Substitution energy, maximum gap near the Fermi level and maximum atomic spin moment of point defects in crystals that contain oxygen

We ran PBEsol calculations in CP2K 2026.2 for 6 point defects in crystals that contain oxygen. The table shows the resulting substitution energy, maximum gap near the Fermi level and maximum atomic spin moment.

```
crystal    crystal structure                      defect  substitution energy (eV)  max. gap near the Fermi level (eV)  max. spin moment of an atom (μB)
HfO2                  Pca2_1  Cu-doped, cell of 24 atoms                      11.7                               3.498                               0.4
TiSiO4                 F-43m  Bi-doped, cell of 24 atoms                       7.3                               2.746                               0.3
LaAlO3                  R-3c  Ta-doped, cell of 40 atoms                       7.1                               3.502                               1.9
AlGaIn2O6                 R3  Cd-doped, cell of 40 atoms                       4.1                               1.514                               0.1
NiO                     R-3m  Rh-doped, cell of 28 atoms                       2.0                               0.446                               1.3
SrO2                    Cmcm  Sc-doped, cell of 48 atoms                      -1.2                               1.985                               0.7
```

Crystals with a higher substitution energy mostly have a larger maximum gap near the Fermi level as well. The trend fails for Cu-doped HfO2 and Ta-doped LaAlO3. Cu-doped HfO2 has the higher substitution energy of the two, 11.7 eV against 7.1 eV. Still, its maximum gap near the Fermi level is smaller, at 3.498 eV against 3.502 eV. Ta-doped LaAlO3 has the largest maximum gap near the Fermi level, at 3.502 eV. Rh-doped NiO has the smallest maximum gap near the Fermi level, at 0.446 eV.

Each defect is neutral. The energies assume atoms are exchanged with the pure elements.